This table gives calculated values of the density of states near the Fermi level and work function for 14 films with (001) faces, with every calculation done in VASP 6.6.1 at the r2SCAN level. These calculations start from crystal structures which had been relaxed with PBEsol beforehand.

| crystal | crystal structure | film | DOS within 0.2 eV of the Fermi level (states/eV per atom) | work function (eV) |
|---|---|---|---|---|
| WSiGe(001) | Cmcm | 11.5 Å | 0.561 | 4.312 |
| W2Mo(001) | Fmmm | 6.7 Å | 0.793 | 4.897 |
| Pt2SiGe(001) | – | 11 Å, Si at the surface | 0.354 | 4.645 |
| WMoSi4(001) | I4_1/amd | 15.6 Å | 0.209 | 4.604 |
| HfN(001) | rock salt | 18.0 Å | 0.284 | 2.080 |
| Nb2CN(001) | Pmmn | 18.8 Å | 0.388 | 3.394 |
| Pd4Se(001) | P-42_1c | 5.6 Å | 0.774 | 4.994 |
| PdAs2(001) | – | 9 Å, As at the surface | 0.408 | 4.984 |
| SiP2(001) | Pa-3 | 8.5 Å | 0.059 | 5.096 |
| CoPd(001) | C2/m | 17.5 Å | 0.810 | 4.537 |
| TiSi2(001) | Cmcm | 3.6 Å | 0.638 | 4.317 |
| CoNi(001) | Fd-3m | 6.9 Å | 1.109 | 4.668 |
| HfSi(001) | – | 8 Å, Hf at the surface | 0.713 | 4.082 |
| CoCu(001) | – | 7 Å, Co at the surface | 0.872 | 4.479 |

The work function does not follow the density of states near the Fermi level in any obvious pattern across this set of crystals. At 1.109 states/eV per atom, the density of states near the Fermi level of CoNi(001) is the highest in the table, whereas SiP2(001) has the lowest density of states near the Fermi level, with 0.059 states/eV per atom. Among the 3 crystals that contain cobalt, the density of states near the Fermi level averages 0.930 states/eV per atom, whereas the other crystals average 0.471 states/eV per atom.